## Sheets that contain bismuth: electron affinity, band gap and ionisation energy

For 10 sheets that contain bismuth, the electron affinity, band gap and ionisation energy were calculated with SCAN, using VASP. The results are gathered in the table below. These calculations start from structures that had been relaxed with PBEsol, not with the method used for the values themselves.

| crystal | electron affinity (eV) | band gap (eV) | ionisation energy (eV) |
|---|---|---|---|
| Bi3SbTe6 | 4.38 | 1.0 | 5.35 |
| Bi3SbTe3Se3 | 4.80 | 0.6 | 5.39 |
| MnBi2Te4 | 4.06 | 0.8 | 4.83 |
| BiSbSe3 | 4.95 | 0.8 | 5.71 |
| MnBi2Se4 | 4.47 | 0.9 | 5.39 |
| Bi3SbSe6 | 4.99 | 0.9 | 5.92 |
| BiSbTe3 | 4.36 | 0.9 | 5.22 |
| GeBi2Te4 | 4.15 | 1.1 | 5.24 |
| BiSb3Te6 | 4.32 | 0.8 | 5.14 |
| BiSbS3 | 5.17 | 0.8 | 6.02 |

Crystals with a higher ionisation energy tend to have a larger electron affinity as well. GeBi2Te4 and BiSbTe3 are one example that goes against this tendency. GeBi2Te4 has the higher ionisation energy (5.24 eV against 5.22 eV), but its electron affinity is smaller: 4.15 eV against 4.36 eV. Among the crystals in the table, BiSbS3 has the highest ionisation energy (6.02 eV), and MnBi2Te4 has the lowest ionisation energy (4.83 eV). If we take the 6 crystals that contain tellurium, their mean ionisation energy is 5.20 eV. For the remaining crystals it is 5.76 eV.